## Calculated maximum zone-centre phonon frequency without LO shift, bulk modulus, elastic constant C11 and elastic constant C13 for crystals that contain tungsten

Each row of the table is one of 13 crystals that contain tungsten, and the columns give the maximum zone-centre phonon frequency without LO shift, bulk modulus, elastic constant C11 and elastic constant C13. All values come from calculations with EAM, run in LAMMPS.

\begin{tabular}{lrrrrr}
\hline
crystal & structure & max. phonon at Γ, no LO shift (cm⁻¹) & bulk modulus (GPa) & C11 (GPa) & C13 (GPa) \\
\hline
NiPt2W & P4/mmm & 210.3 & 221 & 232 & 205.69 \\
Ta2Co9W & R3m & 294.7 & 212 & 285 & 139.04 \\
Ta3WMo2 & P4/mmm & 210.5 & 225 & 325 & 175.46 \\
Ta5W4Mo & P4/mmm & 204.3 & 237 & 344 & 184.05 \\
TiTaW2 & P4/mmm & 273.1 & 219 & 366 & 168.06 \\
Fe8W3Mo & P3m1 & 442.4 & 241 & 386 & 168.49 \\
TiTaW2Mo4 & R-3m & 270.7 & 247 & 395 & 170.07 \\
TiTaW2Mo4 & P4/mmm & 287.1 & 253 & 402 & 185.15 \\
TaW6 & I4/mmm & 193.9 & 289 & 466 & 201.31 \\
W2Mo5 & R-3m & 255.1 & 296 & 469 & 212.15 \\
TaW6Mo & R-3m & 228.9 & 287 & 476 & 190.29 \\
TaW6 & R-3 & 210.2 & 292 & 484 & 192.24 \\
W6Mo & R-3 & 243.6 & 303 & 508 & 199.76 \\
\hline
\end{tabular}

W6Mo has the highest elastic constant C11 in this set, 508 GPa, while NiPt2W has the lowest, 232 GPa. As a general tendency, the elastic constant C11 is higher where the bulk modulus is higher. Not every pair follows the trend. Ta3WMo2, whose bulk modulus is higher than that of TiTaW2 (225 GPa versus 219 GPa), has an elastic constant C11 of 325 GPa, which is lower than the 366 GPa found for TiTaW2.